## Bulk modulus and shear modulus across crystals of space group Pm that contain oxygen

Here are 12 crystals of space group Pm that contain oxygen. We calculated their bulk modulus and shear modulus with MACE-MPA-0+D3(BJ), using MACE 0.3.16. The mean atomic mass isn't a calculated result. It follows straight from the formula.

```
crystal	bulk modulus (GPa)	mean atomic mass (u)	shear modulus (GPa)
Si2GeSnO8	240.30	31.29	144.79
SiGe2SnO8	223.37	35.00	131.04
Mg2Zn4Ga3InO12	145.18	37.55	40.39
MgGa2In2CdO8	144.95	45.27	45.40
Mg2Zn5CdO8	124.91	38.49	36.40
Mg3Zn4CdO8	124.40	35.93	36.20
Zn5Hg3O8	109.72	66.04	23.28
Mg2ZnCd5O8	104.33	50.25	23.10
LiScNbAlO6	100.04	26.78	49.48
Ba2SeSO6	50.60	48.17	25.12
ZrHfTi2O8	45.69	41.12	23.78
Cs3RbAs4O8	18.63	56.99	8.34
```

For the shear modulus, the two ends are Si2GeSnO8 at 144.79 GPa and Cs3RbAs4O8 at 8.34 GPa. Put the shear modulus next to the mean atomic mass. Mostly, when one goes up, the other goes down. The trend isn't perfect. Compare MgGa2In2CdO8 with Mg3Zn4CdO8. Shear modulus: 45.40 GPa and 36.20 GPa. Mean atomic mass: 45.27 u and 35.93 u. So MgGa2In2CdO8 has the higher shear modulus, but its mean atomic mass is higher. Here's a pair worth a look. Shear modulus: 23.28 GPa for Zn5Hg3O8, 23.10 GPa for Mg2ZnCd5O8. Close. Mean atomic mass: 66.04 u and 50.25 u. Not close.